Below are 11 crystals with the cubic perovskite structure with their bulk modulus, maximum zone-centre phonon frequency without LO shift and lattice parameter a. All values were calculated with PET-OMAD-S using UPET 0.3.1.

| crystal | bulk modulus (GPa) | max. phonon at Γ, no LO shift (cm⁻¹) | a (Å) |
|---|---|---|---|
| RbPbI3 | 16.6 | 79.1 | 6.24 |
| KHgCl3 | 33.9 | 239.5 | 5.22 |
| LaGaSe3 | 67.6 | 230.4 | 4.96 |
| BaPbO3 | 108.3 | 556.2 | 4.30 |
| YAlRh3 | 133.8 | 519.3 | 4.45 |
| BaZrO3 | 152.7 | 484.2 | 4.18 |
| SrZrO3 | 157.1 | 555.9 | 4.13 |
| SrHfO3 | 168.4 | 577.9 | 4.10 |
| SrTiO3 | 174.0 | 519.6 | 3.89 |
| BaTaO3 | 192.3 | 561.0 | 4.07 |
| SrWO3 | 205.6 | 662.1 | 3.97 |

The lattice parameter a and the bulk modulus broadly run in opposite directions: crystals with a larger lattice parameter a generally have a lower bulk modulus. For YAlRh3 and BaPbO3 the order is different: YAlRh3 has the larger lattice parameter a (4.45 Å versus 4.30 Å), while its bulk modulus (133.8 GPa) is higher than that of BaPbO3 (108.3 GPa). Of all the entries, SrWO3 has the highest bulk modulus, at 205.6 GPa. The lowest bulk modulus, 16.6 GPa, is found for RbPbI3.